For 21 crystals that contain silver, the table lists mean nearest-neighbour distance and density as calculated at the PET-OMAD-S level in UPET 0.3.1.

| crystal | structure | mean nearest-neighbour distance (Å) | density (g/cm³) |
|---|---|---|---|
| AgNO3 | R-3c | 1.49 | 4.416 |
| SrAgSF | P4/nmm | 2.55 | 5.641 |
| Cu2Ag | P-3m1 | 2.56 | 9.773 |
| Cu2AgGe | Pm | 2.56 | 9.191 |
| NbAgSi2 | P4/nmm | 2.62 | 6.976 |
| AgSe3 | Im-3m | 2.73 | 7.016 |
| Ag3Sb | P6_3/mmc | 2.75 | 9.123 |
| LiAg3 | Fm-3m | 2.76 | 8.508 |
| Li3Ag | Fm-3m | 2.76 | 3.289 |
| LiAg3I4 | P-43m | 2.77 | 5.231 |
| Al3Ag | R-3m | 2.79 | 4.846 |
| In2Ag2Au | I4mm | 2.80 | 11.057 |
| Mg3Ag5 | C222 | 2.83 | 7.351 |
| AlAg3 | Cu3Au type | 2.84 | 8.977 |
| Li4Ag2BiSb | P-4m2 | 2.85 | 6.529 |
| In3Ag12Au | Pmmm | 2.89 | 10.922 |
| In2Ag | I4/mcm | 2.89 | 8.590 |
| K3AgCl4 | Pm-3m | 3.01 | 2.800 |
| CsKAgBiI2Br4 | I-4m2 | 3.03 | 4.753 |
| BaAgSb | P6_3/mmc | 3.05 | 6.670 |
| Ca3Ag | Cu3Au type | 3.52 | 3.074 |

Sorting by mean nearest-neighbour distance does not bring the density into any clear order. I find a mean density of 10.190 g/cm³ for the 3 crystals that contain indium and of 6.342 g/cm³ for the remainder.

With mean nearest-neighbour distance values of 2.76 Å and 2.79 Å, LiAg3 and Al3Ag are almost equal in this respect, yet their density differs clearly: 8.508 g/cm³ against 4.846 g/cm³. I find the largest value of density for In2Ag2Au, 11.057 g/cm³, and the smallest for K3AgCl4, 2.800 g/cm³.